Overview of effective hole mass and minimum direct gap for crystals of four elements

The table below gives the effective hole mass and minimum direct gap of 12 crystals of four elements, all calculated with LDA in GPAW 26.7.0.

| crystal | hole mass (mₑ) | minimum direct gap (eV) |
|---|---|---|
| MgZnSi2O6 (R3) | 2.10 | 5.01 |
| ZrSnPb2O6 (R3m) | 0.79 | 2.95 |
| Ca2ZrPbO6 (P4/mmm) | 0.75 | 2.74 |
| TaNbH2O6 (R32) | 0.75 | 2.51 |
| TiZnMoO6 (Cm) | 2.07 | 2.04 |
| TiZnTeO6 (Cm) | 1.45 | 1.97 |
| MgZn2SeS2 (P3m1) | 0.33 | 1.78 |
| AlGa2AsP2 (I-4m2) | 0.22 | 1.37 |
| KScTi2O6 (Fm-3m) | 0.98 | 1.19 |
| AlGa2InS6 (R3) | 0.60 | 1.18 |
| B4SbAsP2 (Pmm2) | 0.27 | 0.83 |
| Al4GeSb2Se (I-42m) | 0.20 | 0.69 |

MgZnSi2O6 has the largest effective hole mass in the table, at 2.10 mₑ, and Al4GeSb2Se the smallest, at 0.20 mₑ. There is a general tendency for the minimum direct gap to be larger where the effective hole mass is larger. TiZnMoO6 has a larger effective hole mass than ZrSnPb2O6 (2.07 mₑ against 0.79 mₑ), but its minimum direct gap, 2.04 eV, is smaller than that of ZrSnPb2O6, 2.95 eV. TiZnTeO6 is another exception: its effective hole mass is larger than that of Ca2ZrPbO6 (1.45 mₑ against 0.75 mₑ), yet its minimum direct gap is smaller (1.97 eV against 2.74 eV). The effective hole mass hardly differs between MgZnSi2O6 (2.10 mₑ) and TiZnMoO6 (2.07 mₑ), whereas the minimum direct gap does: 5.01 eV for MgZnSi2O6, 2.04 eV for TiZnMoO6. If you take the 7 crystals that contain oxygen, their mean effective hole mass comes to 1.27 mₑ, against 0.32 mₑ for the remainder.